**Work function and density of states near the Fermi level of films that contain indium**

We calculated the work function and density of states near the Fermi level of 9 films that contain indium. The method was HSE06, and the program was the unnamed code. We did not relax the structures again. They had been relaxed with r2SCAN before.

| crystal | crystal structure | film | work function (eV) | DOS within 0.2 eV of the Fermi level (states/eV per atom) |
|---|---|---|---|---|
| ScInCu(11-20) | P6_3/mmc | 9.0 Å | 4.3 | 0.588 |
| Hf2In5(100) | P4/mbm | 15.3 Å | 3.8 | 0.538 |
| Zr3AlIn2(110) | P4/mmm | 8.7 Å | 3.9 | 0.766 |
| Ti2In5(100) | P4/mbm | 9.9 Å | 3.9 | 0.586 |
| La2GaIn(110) | P4/mmm | 10.7 Å | 2.9 | 0.598 |
| InPt3(111) | Cu3Au type | 11.5 Å | 4.9 | 0.529 |
| InBiS2(100) | P2_1/m | 12.5 Å | 4.6 | 0.096 |
| InAs(110) | rock salt | 4.0 Å | 4.6 | 0.216 |
| Nb8In(100) | I4/mmm | 14.7 Å | 3.8 | 0.878 |

Nb8In(100) has the highest density of states near the Fermi level in the table, 0.878 states/eV per atom. InBiS2(100) has the lowest, 0.096 states/eV per atom. The table shows a trend. When the work function is larger, the density of states near the Fermi level is mostly lower. Hf2In5(100) and ScInCu(11-20) are a counterexample. With 4.3 eV against 3.8 eV, ScInCu(11-20) has the larger work function. But its density of states near the Fermi level is higher: 0.588 states/eV per atom, against 0.538 states/eV per atom for Hf2In5(100).